Using GPAW with r2SCAN, we calculated the band gap and formation energy of 9 crystals of space group Amm2 that contain sulfur, and the results are collected in the table.

```
crystal	band gap (eV)	formation energy (eV/atom)
Al8SiCS2N4	0.000	-0.82
GaCuS2	0.000	-0.63
Cd2Hg2TeSeS2	0.000	-0.47
CsRbCu2S4	1.047	-0.71
Zn2Cd2TeSeS2	1.078	-0.75
In5PS4Cl2	1.149	-0.55
Mg2Cd2TeSeS2	1.642	-1.07
CsK5S6	1.832	-1.13
Cs2Y2Hg2SeS5	2.319	-1.53
```

As a rule, though not always, the entries with a larger band gap show a lower formation energy. Consider In5PS4Cl2 and Al8SiCS2N4. Although the band gap of In5PS4Cl2 is larger (1.149 eV against 0.000 eV), its formation energy is higher: −0.55 eV/atom against −0.82 eV/atom. Values of formation energy range from −1.53 eV/atom for Cs2Y2Hg2SeS5 up to −0.47 eV/atom for Cd2Hg2TeSeS2.